Calculated net spin moments per atom for crystals of space group P3m1

The table lists net spin moments per atom for 11 crystals of space group P3m1, calculated at the PBE level with CP2K 2026.2. The mean atomic mass is not a calculated result but follows from the formula.

```
crystal     net moment per atom (μB)  mean atomic mass (u)
NaMn7O7F                        2.19                    34
Mn3CdSe4                        1.88                    74
MnZn2CdO4                       0.60                    45
MnZn3Cd2O6                      0.40                    48
TaCrMoC3                        0.31                    61
TiInAs2                         0.23                    78
Al3CoNiIr                       0.20                    65
LaTiO3                          0.20                    47
TiGaInAs3                       0.16                    76
FeW3B8                          0.12                    58
MgCd2Cu3O6                      0.00                    45
```

The net spin moment per atom ranges from 0.00 μB for MgCd2Cu3O6 to 2.19 μB for NaMn7O7F. Sorting by net spin moment per atom does not bring the mean atomic masses into any clear order. For the 4 crystals that contain manganese, the mean net spin moment per atom comes to 1.27 μB, while the other crystals give 0.17 μB.